## Table of shear modulus and lattice thermal conductivity at 300 K for crystals of space group P-43m that contain phosphorus

The table below gives the shear modulus and lattice thermal conductivity at 300 K of 17 crystals of space group P-43m that contain phosphorus, which I calculated with PBEsol in VASP.

| crystal | shear modulus (GPa) | lattice thermal conductivity at 300 K (W/(m K)) |
|---|---|---|
| B4PN3 | 267.41 | 145 |
| B4P3N | 184.78 | 172 |
| B4SbP3 | 132.05 | 156 |
| GaB3P4 | 112.42 | 94 |
| AlB3P4 | 101.81 | 92 |
| Al3BP4 | 57.85 | 65 |
| AlGa3P4 | 51.25 | 55 |
| Ga4AsP3 | 50.56 | 44 |
| Al3GaP4 | 47.44 | 39 |
| Ga3InP4 | 45.77 | 56 |
| Ga4As3P | 45.53 | 33 |
| Ga4SbP3 | 45.20 | 28 |
| Al4SbP3 | 40.06 | 32 |
| Al4Sb3P | 31.82 | 27 |
| In4AsP3 | 30.79 | 39 |
| In4SbP3 | 27.39 | 17 |
| In4BiP3 | 25.23 | 8 |

Of all entries, B4PN3 shows the highest shear modulus (267.41 GPa) and In4BiP3 the lowest (25.23 GPa). As a rule, a higher shear modulus goes with a higher lattice thermal conductivity at 300 K in this table, with some exceptions. The tendency does not hold for Ga4SbP3 and In4AsP3. Although Ga4SbP3 has the higher shear modulus, 45.20 GPa compared with 30.79 GPa, its lattice thermal conductivity at 300 K of 28 W/(m K) is lower than the 39 W/(m K) of In4AsP3. I find a steady decrease in shear modulus as one element moves down its group: In4AsP3 30.79 GPa, In4SbP3 27.39 GPa, In4BiP3 25.23 GPa.